Here are 17 films that contain antimony, each with its surface energy and mean nearest-neighbour distance as calculated by PET-OMAD-S. The calculations were run in UPET 0.3.1.

```json
[
  {"crystal": "Cu2Sb(001)", "crystal structure": "P4/nmm", "film": "6.2 Å", "surface energy (J/m²)": 0.49, "mean nearest-neighbour distance (Å)": 2.562},
  {"crystal": "ZnSnSb2(110)", "crystal structure": "I-42d", "film": "4.5 Å", "surface energy (J/m²)": 0.46, "mean nearest-neighbour distance (Å)": 2.655},
  {"crystal": "Ga4SbAs2P(010)", "crystal structure": "Cm", "film": "8.2 Å", "surface energy (J/m²)": 0.62, "mean nearest-neighbour distance (Å)": 2.415},
  {"crystal": "LaCuSb2(100)", "crystal structure": "P4/nmm", "film": "8.8 Å", "surface energy (J/m²)": 0.71, "mean nearest-neighbour distance (Å)": 2.781},
  {"crystal": "GaInSbAs(11-20)", "crystal structure": "R3m", "film": "6.4 Å", "surface energy (J/m²)": 0.41, "mean nearest-neighbour distance (Å)": 2.564},
  {"crystal": "Ga2SbP(11-20)", "crystal structure": "P3m1", "film": "4.1 Å", "surface energy (J/m²)": 0.46, "mean nearest-neighbour distance (Å)": 2.371},
  {"crystal": "Ga2InSbP2(11-20)", "crystal structure": "P3m1", "film": "8.1 Å", "surface energy (J/m²)": 0.45, "mean nearest-neighbour distance (Å)": 2.439},
  {"crystal": "In3SbAsP(100)", "crystal structure": "Imm2", "film": "10.9 Å", "surface energy (J/m²)": 0.50, "mean nearest-neighbour distance (Å)": 2.617},
  {"crystal": "InSb(110)", "crystal structure": "zinc blende", "film": "14.1 Å", "surface energy (J/m²)": 0.42, "mean nearest-neighbour distance (Å)": 2.812},
  {"crystal": "Ga2BiSb(11-20)", "crystal structure": "R3m", "film": "11.2 Å", "surface energy (J/m²)": 0.42, "mean nearest-neighbour distance (Å)": 2.665},
  {"crystal": "Al2Ga3InSb6(10-10)", "crystal structure": "P31m", "film": "19.7 Å", "surface energy (J/m²)": 0.50, "mean nearest-neighbour distance (Å)": 2.655},
  {"crystal": "In3Sb2As(11-20)", "crystal structure": "P3m1", "film": "4.5 Å", "surface energy (J/m²)": 0.38, "mean nearest-neighbour distance (Å)": 2.698},
  {"crystal": "SrLiSb(010)", "crystal structure": "Pnma", "film": "9.5 Å", "surface energy (J/m²)": 0.68, "mean nearest-neighbour distance (Å)": 2.884},
  {"crystal": "In3SbAs2(100)", "crystal structure": "Imm2", "film": "8.9 Å", "surface energy (J/m²)": 0.47, "mean nearest-neighbour distance (Å)": 2.660},
  {"crystal": "BSb(110)", "crystal structure": "zinc blende", "film": "5.5 Å", "surface energy (J/m²)": 1.27, "mean nearest-neighbour distance (Å)": 2.217},
  {"crystal": "Al2GaSbAs2(010)", "crystal structure": "Cm", "film": "4.2 Å", "surface energy (J/m²)": 0.57, "mean nearest-neighbour distance (Å)": 2.448},
  {"crystal": "LiSbTe2(11-20)", "crystal structure": "R-3m", "film": "8.5 Å", "surface energy (J/m²)": 0.30, "mean nearest-neighbour distance (Å)": 2.777}
]
```

There is no evident pattern connecting the mean nearest-neighbour distance with the surface energy among these crystals. Although LaCuSb2(100) and LiSbTe2(11-20) share almost the same mean nearest-neighbour distance, 2.781 Å and 2.777 Å, the surface energy of LaCuSb2(100) is 0.71 J/m² and that of LiSbTe2(11-20) is 0.30 J/m².